The table below lists the density, mean nearest-neighbour distance and formation energy of 13 crystals that contain selenium, calculated with PBEsol in the unnamed code. Unlike the other columns, the mean atomic mass is obtained from the formula rather than from the calculations.

| crystal | density (g/cm³) | mean nearest-neighbour distance (Å) | formation energy (eV/atom) | mean atomic mass (u) |
|---|---|---|---|---|
| SnPb3Se4 (Pm-3m) | 7.849 | 3.034 | -0.5142 | 132.0 |
| In3Ag3TeSe5 (Cm) | 7.340 | 2.743 | -0.2952 | 99.2 |
| InSbSe4 (Cmmm) | 5.561 | 2.682 | -0.0441 | 92.1 |
| MgHg4Se5 (I-4m2) | 7.173 | 2.631 | -0.4026 | 122.2 |
| ZrHfSi2SeS (Imm2) | 7.053 | 2.616 | -1.2022 | 72.8 |
| Hg4Se3S (Cm) | 7.955 | 2.602 | -0.1975 | 133.9 |
| Al3GaSe4 (I-42m) | 4.414 | 2.567 | -0.3673 | 58.3 |
| HfW2SnSe8 (C2/m) | 7.677 | 2.562 | -0.5300 | 108.1 |
| NbPSe (Immm) | 6.596 | 2.507 | -0.8208 | 67.6 |
| LiGa2AgSe4 (I-4) | 5.010 | 2.453 | -0.6513 | 71.3 |
| Cu2ZnSnSe4 (I-42m) | 5.747 | 2.417 | -0.3622 | 78.4 |
| Li2HgSiSe4 (Aem2) | 4.849 | 2.378 | -0.7088 | 69.8 |
| SnSe4C (C2/m) | 5.179 | 2.154 | 0.3242 | 74.4 |

Among these crystals, Hg4Se3S has the highest density, at 7.955 g/cm³, and Al3GaSe4 the lowest, at 4.414 g/cm³. In general, a higher mean atomic mass goes with a higher density, although the trend is not strict.

The comparison of InSbSe4 with ZrHfSi2SeS departs from the trend: the mean atomic mass is 92.1 u for InSbSe4 and 72.8 u for ZrHfSi2SeS, but the density is 5.561 g/cm³ and 7.053 g/cm³, so InSbSe4 has the lower value. Although its atoms are heavier, InSbSe4 is the less dense of the two, because they take up more room: 27.5 Å³ per atom against 17.1 Å³ for ZrHfSi2SeS. SnSe4C and NbPSe form a further exception: the higher mean atomic mass belongs to SnSe4C (74.4 u compared with 67.6 u), yet its density is lower (5.179 g/cm³ compared with 6.596 g/cm³). Density equals mean atomic mass over volume per atom, so the larger volume per atom of SnSe4C, 23.9 Å³ against 17.0 Å³ for NbPSe, makes it the less dense crystal despite its heavier atoms. Whether each of these crystals can actually be made is not established by such calculations. Some are known only on paper.